### Minimum direct gaps of crystals that contain magnesium

For 8 crystals that contain magnesium, the following table gives the minimum direct gaps as calculated with WC in FLEUR. The structures used here come from an earlier relaxation with PBEsol. The mean atomic mass is included for reference and follows from the formula alone.

| crystal | structure | minimum direct gap (eV) | mean atomic mass (u) |
|---|---|---|---|
| MgHfN2 | I4_1/amd | 0.644 | 57.7 |
| MgCd2Se3 | I-4m2 | 1.043 | 81.0 |
| MgCd2Te3 | I-4m2 | 1.127 | 105.3 |
| Mg3HgSe4 | P-43m | 1.303 | 73.7 |
| Mg2TeS | P3m1 | 1.453 | 52.1 |
| MgZnO2 | Fmm2 | 1.769 | 30.4 |
| Mg3ZnO4 | R-3m | 3.319 | 25.3 |
| KMgF3 | cubic perovskite | 7.481 | 24.1 |

- Of all the crystals in the table, KMgF3 has the largest minimum direct gap at 7.481 eV, while MgHfN2 has the smallest minimum direct gap at 0.644 eV.
- As a rule of thumb, the minimum direct gap tends to be smaller where the mean atomic mass is higher. There are exceptions.
- Not every crystal fits, though. MgCd2Te3 has a higher mean atomic mass than MgHfN2 (105.3 u against 57.7 u), yet a larger minimum direct gap (1.127 eV against 0.644 eV).